Formation energy and minimum optical phonon frequency of crystals of space group I4/mmm

Below you will find 11 crystals of space group I4/mmm with their formation energy and minimum optical phonon frequency, all of them computed with PBEsol in VASP 6.6.1.

| crystal | formation energy (eV/atom) | min. optical phonon at Γ (cm⁻¹) |
|---|---|---|
| Li2SnBr4Cl2 | -1.049 | -180 |
| TiRu2CN2 | 0.022 | -174 |
| ThGeTe | -1.030 | -82 |
| Cu3BrCl2 | -0.233 | -60 |
| La2Bi | -0.780 | 50 |
| SrFe2Bi2 | 0.006 | 62 |
| InPb2 | 0.024 | 66 |
| Ag2Se | 0.009 | 71 |
| SrRu2As2 | -0.665 | 103 |
| Ti2Ag | -0.080 | 131 |
| Hf2N2O | -2.342 | 171 |

I don't see a clear connection between the minimum optical phonon frequency and the formation energy in these results. Of all the crystals here, InPb2 has the highest formation energy (0.024 eV/atom), while Hf2N2O has the lowest (-2.342 eV/atom). You will see some negative values among the phonon frequencies. These are how imaginary frequencies are written here, and an imaginary frequency tells us the structure is not stable as given.